The table below lists the minimum direct gaps of 9 crystals of space group R-3, calculated at the PBE0 level with VASP 6.6.1. The crystal structures used in these calculations had previously been relaxed at the r2SCAN level. The mean atomic mass given in the table follows from the composition alone and does not depend on the calculations.

```
crystal    minimum direct gap (eV)  mean atomic mass (u)
CdPbO3                         1.8                 73.52
ScCu3Se3                       2.5                 67.50
HfZnO3                         6.7                 58.37
Lu4Ti3O12                      5.0                 54.50
SiSn3O8                        3.8                 42.68
CdSiO3                         5.1                 37.70
YScO3                          7.1                 36.37
TiZnO3                         5.5                 32.25
C                              6.8                 12.01
```

The minimum direct gap is largest for YScO3 (7.1 eV) and smallest for CdPbO3 (1.8 eV). Across the table, the mean atomic mass generally runs opposite to the minimum direct gap: where the minimum direct gap is larger, the mean atomic mass is usually lower. For HfZnO3 and SiSn3O8 the tendency does not hold. With 6.7 eV, the minimum direct gap of HfZnO3 is larger than the 3.8 eV of SiSn3O8, yet its mean atomic mass, 58.37 u, is higher than 42.68 u. The minimum direct gap of HfZnO3 (6.7 eV) is close to that of C (6.8 eV), yet the two differ markedly in mean atomic mass, with 58.37 u against 12.01 u.